We consider here 16 point defects in crystals that contain indium, whose change in volume per atom and distance to the site's neighbours were computed with PBEsol in the unnamed plane-wave code and are listed in the table that follows.

| crystal | crystal structure | defect | change in volume (%) | mean distance to neighbours (Å) |
|---|---|---|---|---|
| Sr2InPd2 | C2/c | 12.5% Pb | 0.322 | 2.8097 |
| InPt7 | Fm-3m | Sn-doped, cell of 32 atoms | 0.160 | 2.7995 |
| InAs | zinc blende | Pb-doped, cell of 32 atoms | 1.396 | 2.7728 |
| InCuSe2 | I-42d | 12.5% Sn, +1.5% biaxial strain in the (001) plane | 0.589 | 2.7248 |
| InP | wurtzite | Na-doped, cell of 36 atoms | 0.738 | 2.6851 |
| GaInAg2Te4 | I-4 | Ti-doped, cell of 40 atoms | 0.487 | 2.6454 |
| InTe | I4/mcm | P-doped, +1% biaxial strain in the (001) plane, cell of 32 atoms | -0.739 | 2.5739 |
| In2Cu2SeS3 | C2 | 25% Hg | -0.242 | 2.5548 |
| GaIn3AsN3 | Cm | 16.7% S, +1% biaxial strain in the (11-20) plane | 2.440 | 2.5321 |
| AlGaIn2P4 | Pm | 25% Si | 2.367 | 2.5170 |
| AlIn2N3 | Cm | 8.33% Si | 5.390 | 2.3860 |
| Mg2InCuS4 | I-42m | Mn-doped, cell of 32 atoms | 1.393 | 2.3449 |
| In2Si2O7 | Fd-3m | As-doped, cell of 44 atoms | 4.901 | 2.3408 |
| Ga3In2N5 | R3m | 12.5% Sn | 0.152 | 2.0571 |
| InN | wurtzite | 12.5% Mn | -3.492 | 1.9499 |
| Al2GaInO6 | Cm | Si-doped, cell of 30 atoms | 1.605 | 1.6614 |

The change in volume per atom is largest for AlIn2N3 with 8.33% Si, with 5.390 %, and smallest for InN with 12.5% Mn, with -3.492 %. No evident connection between the change in volume per atom and the distance to the site's neighbours emerges from these values.